For 15 crystals with the cubic perovskite structure, the maximum zone-centre phonon frequency without LO shift, mean nearest-neighbour distance, density of states near the Fermi level and minimum optical phonon frequency were calculated with PBEsol, using VASP 6.6.1, and are listed below.

```
crystal  max. phonon at Γ, no LO shift (cm⁻¹)  mean nearest-neighbour distance (Å)  DOS within 0.2 eV of the Fermi level (states/eV per atom)  min. optical phonon at Γ (cm⁻¹)
LaTiO3                                 644.08                               2.1153                                                      0.392                             73.7
SrTaO3                                 645.60                               2.1780                                                      0.225                             86.7
YAlRh3                                 525.83                               2.4104                                                      0.902                           -106.4
NbSnO3                                 558.40                               2.1776                                                      0.404                            -79.3
ScTiO3                                 715.98                               2.0570                                                      0.528                           -201.5
KPtF3                                  455.77                               2.3301                                                      0.255                             51.6
MoPbO3                                 582.84                               2.1520                                                      0.403                             46.0
BaCuF3                                 374.16                               2.2687                                                      0.234                           -110.9
TiVO3                                  659.80                               2.0536                                                      0.772                           -200.0
SrCuH3                                1022.14                               2.0070                                                      0.050                            119.7
MgCoO3                                 692.16                               1.9732                                                      0.710                           -231.2
BaWO3                                  600.87                               2.1787                                                      0.329                            122.2
ScInO3                                 687.70                               2.1717                                                      0.518                           -317.1
InFeO3                                 621.29                               2.0244                                                      0.449                           -103.0
TaPbO3                                 553.75                               2.1882                                                      0.428                             56.9
```

In the table, the mean nearest-neighbour distance of YAlRh3 (2.4104 Å) is the largest, and that of MgCoO3 (1.9732 Å) the smallest. Across the table, the mean nearest-neighbour distance mostly decreases as the maximum zone-centre phonon frequency without LO shift increases. ScInO3 and InFeO3 depart from this tendency. The maximum zone-centre phonon frequency without LO shift of ScInO3 is higher (687.70 cm⁻¹ against 621.29 cm⁻¹), but its mean nearest-neighbour distance is larger (2.1717 Å against 2.0244 Å). Phonon frequencies below zero in this table are imaginary frequencies written with a negative sign. They indicate that this form of the structure is not stable.